Results for films with (0001) faces: density of states near the Fermi level and work function

We report the calculated density of states near the Fermi level and work function of 7 films with (0001) faces. All values come from revPBE runs in Quantum ESPRESSO 7.5. The structures used here were obtained from an earlier relaxation with PBEsol.

```
crystal         crystal structure                    film  DOS within 0.2 eV of the Fermi level (states/eV per atom)  work function (eV)
Li2AgP(0001)             P6_3/mmc                  19.0 Å                                                       0.07               1.778
LaCd2Au9(0001)                  –  7 Å, Cd at the surface                                                       0.29               4.432
TaSiAs(0001)                    –  9 Å, As at the surface                                                       0.32               4.246
LaAu3(0001)                     –  7 Å, La at the surface                                                       0.35               3.507
TaAlSi(0001)                    –  9 Å, Al at the surface                                                       0.54               4.055
TaSiSn(0001)                    –  9 Å, Sn at the surface                                                       0.70               3.680
TaSi2(0001)                     –  9 Å, Si at the surface                                                       0.77               4.073
```

- With 4.432 eV, LaCd2Au9(0001) shows the largest work function. Li2AgP(0001) shows the smallest, with 1.778 eV.
- The data give no clear link between the work function and the density of states near the Fermi level.
- Crystals that contain tantalum, 4 in number, average 4.014 eV in work function, while the rest average 3.239 eV.